Poisson's ratio, density, shear modulus and transverse speed of sound for crystals of space group Imma

The data set covers 14 crystals of space group Imma. For each crystal it gives Poisson's ratio, density, shear modulus and transverse speed of sound, calculated with MACE-MPA-0 using MACE.

| crystal | Poisson's ratio | density (g/cm³) | shear modulus (GPa) | transverse speed of sound (km/s) |
|---|---|---|---|---|
| InCuSnO4 | 0.387 | 6.438 | 26.97 | 2.0 |
| AlCuPt | 0.356 | 11.558 | 54.24 | 2.2 |
| BaLiCuO2 | 0.346 | 4.847 | 21.54 | 2.1 |
| YNiCu | 0.345 | 7.199 | 32.76 | 2.1 |
| ScFePd | 0.320 | 7.085 | 39.78 | 2.4 |
| TaNbAl4 | 0.302 | 6.566 | 69.23 | 3.2 |
| Hf2SiN4 | 0.302 | 8.985 | 94.49 | 3.2 |
| YAlO3 | 0.301 | 5.223 | 82.04 | 4.0 |
| FeNi2Pt | 0.296 | 12.134 | 101.97 | 2.9 |
| Y2TaBiO7 | 0.282 | 7.205 | 77.69 | 3.3 |
| HfSnS4 | 0.265 | 4.919 | 23.74 | 2.2 |
| CsAlSO | 0.255 | 3.542 | 25.98 | 2.7 |
| FeCoB2 | 0.252 | 7.300 | 155.19 | 4.6 |
| LiTaTeO6 | 0.220 | 4.934 | 72.69 | 3.8 |

The density ranges from 3.542 g/cm³ for CsAlSO to 12.134 g/cm³ for FeNi2Pt. A higher density tends to go with a higher shear modulus. AlCuPt and YAlO3 run against this tendency. The density of AlCuPt is higher, at 11.558 g/cm³ against 5.223 g/cm³. Yet its shear modulus is lower, at 54.24 GPa against 82.04 GPa. Y2TaBiO7 and FeCoB2 have nearly the same density, 7.205 g/cm³ and 7.300 g/cm³. Their shear moduli differ clearly, at 77.69 GPa and 155.19 GPa. For the 6 crystals that contain oxygen, the density averages 5.365 g/cm³. For all others it averages 8.218 g/cm³.